Listed below are 10 crystals that contain sulfur with their volume per atom, band gap and Poisson's ratio, all calculated in SIESTA 5.4.2 with PBEsol+D3(BJ).

| crystal | volume per atom (Å³) | band gap (eV) | Poisson's ratio |
|---|---|---|---|
| Mg4CdTeS4 (R3m) | 24.454 | 0.7 | 0.4477 |
| Zn4Te2SeS (P-42m) | 24.173 | 1.1 | 0.3257 |
| MgCd3S4 (P-43m) | 23.865 | 1.8 | 0.3897 |
| MgCdS2 (P-4m2) | 23.368 | 2.2 | 0.3804 |
| Zn5Te2S3 (I-4m2) | 22.412 | 1.3 | 0.3353 |
| Al2SeS (R3m) | 22.329 | 1.1 | 0.2486 |
| Zn4TeSeS2 (P-42m) | 21.994 | 1.3 | 0.3295 |
| MgZnIn4S8 (F-43m) | 21.635 | 1.5 | 0.3548 |
| Zn4SeS3 (P-43m) | 19.916 | 2.1 | 0.3168 |
| MgS (rock salt) | 17.013 | 2.7 | 0.2030 |

Where the Poisson's ratio is higher, the volume per atom is usually larger as well. MgZnIn4S8 runs against this: its Poisson's ratio is higher than that of Zn4Te2SeS (0.3548 against 0.3257), yet its volume per atom is smaller (21.635 Å³ against 24.173 Å³). Crystals that contain cadmium, 3 in number, average 0.4059 in Poisson's ratio. The remaining ones average 0.3020.